## Density of states near the Fermi level, change in volume per atom and distance to the site's neighbours of point defects in crystals that contain titanium

The table below lists density of states near the Fermi level, change in volume per atom and distance to the site's neighbours for 19 point defects in crystals that contain titanium, calculated with PBEsol in Quantum ESPRESSO.

| crystal | crystal structure | defect | DOS within 0.4 eV of the Fermi level (states/eV per atom) | change in volume (%) | mean distance to neighbours (Å) |
|---|---|---|---|---|---|
| Ti2CN | R-3m | 25% Pb | 0.19 | 17.87 | 2.6228 |
| HfTiN2 | P3m1 | 5.56% O | 0.36 | 0.19 | 2.2691 |
| Ti2ReB2 | P4/mbm | 12.5% F | 0.37 | 1.91 | 2.1099 |
| Ti2NbN3 | Immm | 10% W, −2% biaxial strain in the (010) plane | 0.38 | 0.63 | 2.1362 |
| TiSi | Pnma | 25% Hf | 0.38 | 4.16 | 2.6818 |
| Zr2HfTi3N6 | P3m1 | 16.7% O | 0.38 | 0.28 | 2.2633 |
| ZrTi3Nb2N6 | P4/mmm | 16.7% C | 0.38 | 0.84 | 2.1457 |
| ZrTiSi2 | Pmc2_1 | 25% Nb | 0.39 | -1.96 | 2.6789 |
| ZrTi2N3 | P-3m1 | 25% Nb | 0.40 | -1.04 | 2.2197 |
| TiMoN2 | P6_3/mmc | Nb-doped, cell of 32 atoms | 0.41 | 0.66 | 2.1496 |
| Ti6CN5 | P2/m | 20% P | 0.42 | 9.72 | 2.3494 |
| Hf2TiIrSi4 | Pm | 25% Zr | 0.47 | 0.45 | 2.6522 |
| Ti2InN | P6_3/mmc | Pb-doped, cell of 32 atoms | 0.54 | 0.46 | 3.0100 |
| Ti2Ga2PtRh | P-6m2 | 16.7% Nb | 0.56 | 0.70 | 2.8250 |
| Ti5S8 | C2/m | Cl-doped, cell of 26 atoms | 0.56 | 0.63 | 2.5574 |
| Zr3Ti2Si3 | P6_3/mcm | W-doped, cell of 32 atoms | 0.57 | -0.47 | 2.6708 |
| Ti4Si3Ge | P2/m | 25% Ta | 0.59 | 1.91 | 2.7877 |
| Ti2Ag | I4/mmm | Pt-doped, cell of 27 atoms | 0.73 | -0.71 | 2.8626 |
| Ti2AlCu | Cmmm | 25% Zr | 0.92 | 5.18 | 2.7999 |

Distance to the site's neighbours is largest for Pb-doped Ti2InN (3.0100 Å) and smallest for Ti2ReB2 with 12.5% F (2.1099 Å). Crystals with a larger distance to the site's neighbours mostly have a higher density of states near the Fermi level as well. Compare Ti2CN with 25% Pb and Nb-doped TiMoN2: Ti2CN with 25% Pb has the larger distance to the site's neighbours (2.6228 Å, 2.1496 Å), yet its density of states near the Fermi level of 0.19 states/eV per atom is lower than that of Nb-doped TiMoN2, 0.41 states/eV per atom. The 9 crystals that contain nitrogen have a mean distance to the site's neighbours of 2.3518 Å. The others average 2.6626 Å. For Ti4Si3Ge with 25% Ta and Ti2AlCu with 25% Zr, distance to the site's neighbours is nearly equal at 2.7877 Å and 2.7999 Å, while density of states near the Fermi level differs clearly, 0.59 states/eV per atom against 0.92 states/eV per atom.